For 11 films that contain palladium, the table gives the ionisation energy, mean nearest-neighbour distance, electron affinity and minimum direct gap as calculated with r2SCAN in VASP 6.6.1.

| crystal | crystal structure | film | ionisation energy (eV) | mean nearest-neighbour distance (Å) | electron affinity (eV) | minimum direct gap (eV) |
|---|---|---|---|---|---|---|
| Ba2PdO3(001) | Immm | 6.6 Å | 2.398 | 2.2831 | 2.0 | 0.7 |
| Cs2PdI6(100) | I4/mmm | 18.5 Å | 6.168 | 2.9803 | 5.5 | 0.7 |
| PdPtAs4(001) | P2_1/c | 6.0 Å | 5.128 | 2.4041 | 4.8 | 0.5 |
| Sr2PdO3(001) | Immm | 19.1 Å | 2.915 | 2.1842 | 2.4 | 0.8 |
| PdF2(001) | rutile | 3.5 Å | 5.687 | 1.9263 | 5.5 | 0.2 |
| PdP2(100) | C2/c | 5.9 Å | 5.101 | 2.2225 | 4.9 | 0.3 |
| Na2PdC2(11-20) | P-3m1 | 4.5 Å | 3.253 | 1.8709 | 1.8 | 1.5 |
| PdAs2O6(11-20) | P-31m | 9.8 Å | 6.809 | 1.8213 | 6.4 | 0.4 |
| Rb2PdCl6(111) | Fm-3m | 17.1 Å | 7.011 | 2.5850 | 5.5 | 1.6 |
| PdTeSe(11-20) | P3m1 | 3.9 Å | 4.788 | 2.5113 | 4.1 | 1.0 |
| Rb2PdC2(11-20) | P-3m1 | 10.7 Å | 2.263 | 2.0890 | 0.9 | 1.4 |

The electron affinity is largest for PdAs2O6(11-20) (6.4 eV) and smallest for Rb2PdC2(11-20) (0.9 eV). The crystals with a higher ionisation energy mostly also have a larger electron affinity. One exception is PdPtAs4(001), whose ionisation energy (5.128 eV) is higher than that of PdP2(100) (5.101 eV) while its electron affinity (4.8 eV) is smaller than that of PdP2(100) (4.9 eV).